Band gaps of crystals that contain caesium

Calculated with PBE in Elk, the band gaps of 9 crystals that contain caesium are summarized in the following table. Unlike the other columns, the mean atomic mass is obtained from the formula rather than from the calculations.

```
crystal	structure	band gap (eV)	mean atomic mass (u)
Cs2WCl6	Fm-3m	0.00	74
Cs2InAgBr6	Fm-3m	0.22	97
Cs2O	R-3m	0.55	94
CsGeCl3	cubic perovskite	1.06	62
CsInI2	P-3m1	2.35	125
CsPbF3	cubic perovskite	2.95	79
CsNaI2	P-3m1	3.54	102
Cs2LaAgCl6	Fm-3m	3.56	73
Cs2ClF	R-3m	4.95	80
```

Cs2ClF shows the largest band gap in the set, 4.95 eV, and Cs2WCl6 the smallest, 0.00 eV. The band gap and the mean atomic mass do not appear to be related in any systematic way here. Similar band gaps do not guarantee similar mean atomic masses: CsNaI2 and Cs2LaAgCl6 have band gaps of 3.54 eV and 3.56 eV but mean atomic masses of 102 u and 73 u.